For 15 crystals that contain zinc, we calculated the minimum direct gaps with rVV10 as implemented in VASP. The column for mean atomic mass is derived from the formula, not from the calculations.

| crystal | mean atomic mass (u) | minimum direct gap (eV) |
|---|---|---|
| ZnGeO2 (P4/nmm) | 42.50 | 2.109 |
| ZnH14C14N2Cl2O (P-1) | 10.66 | 1.867 |
| ZnS (R3m) | 48.72 | 1.786 |
| ZnS (P3m1) | 48.72 | 1.768 |
| MgZnSn2O4 (P4/nmm) | 48.89 | 1.617 |
| ZnPbS2 (P6_3mc) | 84.17 | 1.468 |
| ZnPbS2 (P3m1) | 84.17 | 1.462 |
| Zn3SnTeSe3 (Pm) | 84.92 | 1.226 |
| ZnPbTe2 (P3m1) | 131.94 | 1.194 |
| Zn2SeS (P-4m2) | 60.45 | 1.192 |
| ZnPbSe2 (P3m1) | 107.63 | 1.168 |
| ZnPbTeSe (R3m) | 119.79 | 1.100 |
| ZnPbSe2 (P6_3mc) | 107.63 | 0.898 |
| ZnPbO2 (Pmma) | 76.14 | 0.822 |
| CdZnS2 (P-6m2) | 60.48 | 0.508 |

Across the table, the minimum direct gap spans from 0.508 eV for CdZnS2 up to 2.109 eV for ZnGeO2. Crystals with a larger minimum direct gap tend to have a lower mean atomic mass. ZnPbTe2 and CdZnS2 run against this tendency. ZnPbTe2 has the larger minimum direct gap of the two (1.194 eV against 0.508 eV), yet its mean atomic mass is higher (131.94 u against 60.48 u). ZnPbS2 (P6_3mc) and Zn2SeS likewise run against the tendency. With 1.468 eV, ZnPbS2 (P6_3mc) has a larger minimum direct gap than Zn2SeS, which has 1.192 eV. Nevertheless, the mean atomic mass of ZnPbS2 (P6_3mc) is higher: 84.17 u versus 60.45 u.